We calculated the lattice parameter c, density, volume per atom and band gap of 6 crystals of space group Cmcm that contain tin with PBEsol as implemented in CP2K 2026.2, and the values are collected in the table.

```
crystal    c (Å)  density (g/cm³)  volume per atom (Å³)  band gap (eV)
Ca3Sn2O7  5.6943              4.8                 13.60            2.0
Sr3Sn2O7  5.7910              5.8                 14.72            2.0
Sn2Pb3O7  5.8427              8.8                 15.27            1.6
SnSbClO2  5.5030              5.5                 18.43            1.3
Si3Sn     3.9583              3.6                 23.65            0.0
SrSn      4.5504              4.9                 35.05            0.0
```

With 5.8427 Å, Sn2Pb3O7 showed the largest lattice parameter c of all entries. At the other end, the lattice parameter c of Si3Sn was 3.9583 Å. On the whole, the density and the lattice parameter c rose together: crystals whose density was higher mostly also had a larger lattice parameter c. The trend was broken by SnSbClO2 and Ca3Sn2O7: although the density was higher for SnSbClO2 (5.5 g/cm³) than for Ca3Sn2O7 (4.8 g/cm³), the lattice parameter c of SnSbClO2 was smaller, at 5.5030 Å against 5.6943 Å.